# Table of maximum atomic spin moment, gap between filled and empty levels, maximum shift of a host atom and outward shift of the neighbours for point defects in crystals that contain nitrogen

Below are maximum atomic spin moment, gap between filled and empty levels, maximum shift of a host atom and outward shift of the neighbours of 12 point defects in crystals that contain nitrogen. All values were calculated with r2SCAN using VASP.

```
crystal   crystal structure                                               defect  max. spin moment of an atom (μB)  gap between filled and empty levels (eV)  max. shift of a host atom (Å)  mean outward shift of neighbours (Å)
AlIn2PN2                 Cm           Al vacancy (next to 1 N), cell of 35 atoms                              0.59                                     0.046                          0.632                                  0.27
AlIn2N3                P3m1           Al vacancy (site 1 of 2), cell of 35 atoms                              0.54                                     0.000                          0.627                                  0.56
Si3N4                 I-43d                         Si vacancy, cell of 27 atoms                              0.52                                     0.504                          0.151                                  0.13
ScInN2                 Amm2           Sc vacancy (site 2 of 3), cell of 23 atoms                              0.34                                     0.000                          0.189                                  0.14
SiGeN2O                  Cc  N vacancy (next to 2 Ge and 1 Si), cell of 29 atoms                              0.30                                     0.982                          0.319                                 -0.11
ZrSi5N8                 I-4           N vacancy (next to 3 Si), cell of 27 atoms                              0.20                                     0.883                          0.193                                  0.01
Si2GeN4                  Pm            N vacancy (site 2 of 8), cell of 27 atoms                              0.20                                     0.276                          0.406                                 -0.09
Si3Sn3N8                 C2            N vacancy (site 3 of 4), cell of 27 atoms                              0.17                                     0.515                          0.377                                  0.18
Ga2B3N5                  Cm            N vacancy (site 5 of 5), cell of 29 atoms                              0.16                                     0.442                          0.583                                  0.20
Y3AlN4                P-43m                         Al vacancy, cell of 31 atoms                              0.15                                     0.000                          1.155                                  1.15
AlBN2                   R3m            N vacancy (site 1 of 4), cell of 31 atoms                              0.11                                     0.079                          0.077                                 -0.03
BN                        –                   N vacancy, sheet, cell of 31 atoms                              0.10                                     0.914                          0.102                                 -0.10
```

The outward shift of the neighbours is largest for the Al vacancy in Y3AlN4 at 1.15 Å and smallest for the N vacancy in SiGeN2O at -0.11 Å. The maximum shift of a host atom and the outward shift of the neighbours tend to increase together across the table. Compare the N vacancy in Si2GeN4 with the Sc vacancy in ScInN2: maximum shift of a host atom 0.406 Å and 0.189 Å, outward shift of the neighbours -0.09 Å and 0.14 Å. Here the larger maximum shift of a host atom comes with the smaller outward shift of the neighbours. Mean outward shift of the neighbours: 0.49 Å for the 4 entries that contain aluminium, 0.05 Å for the rest.